### Calculated band gap and effective electron mass for crystals of space group R3

Values of band gap and effective electron mass for 8 crystals of space group R3 follow. They were calculated with LDA (VWN) in FLEUR MaX-R8.1. Structures were relaxed beforehand with PBEsol. Mean atomic masses follow from the formulas, not from the calculations. With LDA (VWN), calculated band gaps tend to be smaller than measured values.

```json
[
  {"crystal": "AlGa2InO6", "mean atomic mass (u)": 38, "band gap (eV)": 2.62, "electron mass (mₑ)": 0.2},
  {"crystal": "AlIn3O6", "mean atomic mass (u)": 47, "band gap (eV)": 1.71, "electron mass (mₑ)": 0.2},
  {"crystal": "ScAlIn2O6", "mean atomic mass (u)": 40, "band gap (eV)": 2.54, "electron mass (mₑ)": 0.3},
  {"crystal": "ScAlGaInO6", "mean atomic mass (u)": 35, "band gap (eV)": 3.06, "electron mass (mₑ)": 0.4},
  {"crystal": "LuGa2InO6", "mean atomic mass (u)": 53, "band gap (eV)": 2.40, "electron mass (mₑ)": 0.3},
  {"crystal": "AlBi3O6", "mean atomic mass (u)": 75, "band gap (eV)": 2.17, "electron mass (mₑ)": 1.3},
  {"crystal": "YGa2InO6", "mean atomic mass (u)": 44, "band gap (eV)": 2.45, "electron mass (mₑ)": 0.3},
  {"crystal": "LaAlGa2O6", "mean atomic mass (u)": 40, "band gap (eV)": 2.98, "electron mass (mₑ)": 0.3}
]
```

The band gap ranges from 1.71 eV for AlIn3O6 to 3.06 eV for ScAlGaInO6. In most cases a crystal with a larger band gap has a lower mean atomic mass. LuGa2InO6 is an exception: its band gap is larger than that of AlIn3O6 (2.40 eV against 1.71 eV), yet its mean atomic mass is higher (53 u against 47 u).